Listing of mean nearest-neighbour distances for crystals that contain cobalt

The table lists mean nearest-neighbour distances for 12 crystals that contain cobalt, calculated with SevenNet-l3i5 in SevenNet. The formula alone fixes the mean atomic mass, so no calculation enters that column.

```
crystal	mean atomic mass (u)	mean nearest-neighbour distance (Å)
CoB (Pnma)	34.87	1.96
CoSi (zinc blende)	43.51	2.21
CoSi (NiAs type)	43.51	2.33
Fe2Co2N (P4/mmm)	48.71	2.01
AlCo2Ni (I4/mmm)	50.89	2.52
MnFe2Co8Ni (Cmm2)	58.07	2.45
Co3InN (Pm-3m)	61.13	2.09
Co3Pd (P-6m2)	70.80	2.49
La2MnCoSi2 (P-4m2)	74.64	2.59
Hf3CoNiSi3 (Cmc2_1)	92.17	2.45
CoPd3 (P4/mmm)	94.55	2.64
Fe2CoNi5Pt8 (I-42m)	126.55	2.58
```

Of all entries, CoB shows the smallest mean nearest-neighbour distance, 1.96 Å, and CoPd3 the largest mean nearest-neighbour distance, 2.64 Å. Sorting by mean atomic mass roughly sorts by mean nearest-neighbour distance too: the higher the mean atomic mass, the larger the mean nearest-neighbour distance, on the whole.

Not every pair follows the rule. The mean atomic mass of Hf3CoNiSi3 is higher than that of AlCo2Ni, 92.17 u against 50.89 u, yet its mean nearest-neighbour distance, 2.45 Å, is smaller than that of AlCo2Ni, 2.52 Å. A further exception involves Co3InN and CoSi (NiAs type). Of the two, Co3InN has the higher mean atomic mass (61.13 u versus 43.51 u) and yet the smaller mean nearest-neighbour distance (2.09 Å versus 2.33 Å).